Calculated values only: band gap and effective electron mass of 8 crystals of space group P-1 that contain oxygen, obtained with VASP at the mBJ level. Relaxation of the structures was done separately, with r2SCAN, before the runs listed here. Unlike the other columns, the mean atomic mass needs no calculation, only the formula.

```
crystal     band gap (eV)  electron mass (mₑ)  mean atomic mass (u)
CaCd3C4O12          5.897                0.86                 30.87
ZrSi2GeO8           4.160                0.78                 29.00
ZrHfSn2O8           4.177                0.51                 52.93
Zn2PHO5             5.893                0.51                 26.97
Al2SiO5             7.647                0.45                 20.26
HfSi2GeO8           4.647                0.49                 36.27
MgGe2O5             4.782                0.42                 31.20
Si2GeSnO8           4.198                0.37                 31.29
```

At 0.86 mₑ, the effective electron mass of CaCd3C4O12 is the largest in the set, while Si2GeSnO8 sits at the bottom with 0.37 mₑ. Here the effective electron mass gives no useful hint about the mean atomic mass.